### Table of volume per atom, formation energy and band gap for crystals of space group Cm that contain fluorine

For 8 crystals of space group Cm that contain fluorine, I calculated the volume per atom, formation energy and band gap with PBEsol in VASP 6.6.1, and the results are in the table below.

```
crystal      volume per atom (Å³)  formation energy (eV/atom)  band gap (eV)
Ga4As3F3                   18.597                     -1.1474          0.762
GaInH6N2F6                  9.912                     -1.5890          4.777
WMoN3F3                    15.367                     -1.0724          0.000
LiAgF2                     11.480                     -1.8924          0.864
CrMoN3F3                   14.315                     -0.9864          0.000
Ga4P3F3                    16.964                     -1.2045          1.920
Ga4N3F3                    11.068                     -1.1518          0.560
CaHf2ZnO4F4                11.602                     -3.2693          3.995
```

With one element moving down its group, as in Ga4N3F3 0.560 eV, Ga4P3F3 1.920 eV, Ga4As3F3 0.762 eV, the band gap changes direction along the way. Where the band gap is larger, the formation energy tends to be lower. Against this, Ga4As3F3 has a larger band gap than Ga4N3F3 (0.762 eV against 0.560 eV), while its formation energy is higher: -1.1474 eV/atom against -1.1518 eV/atom.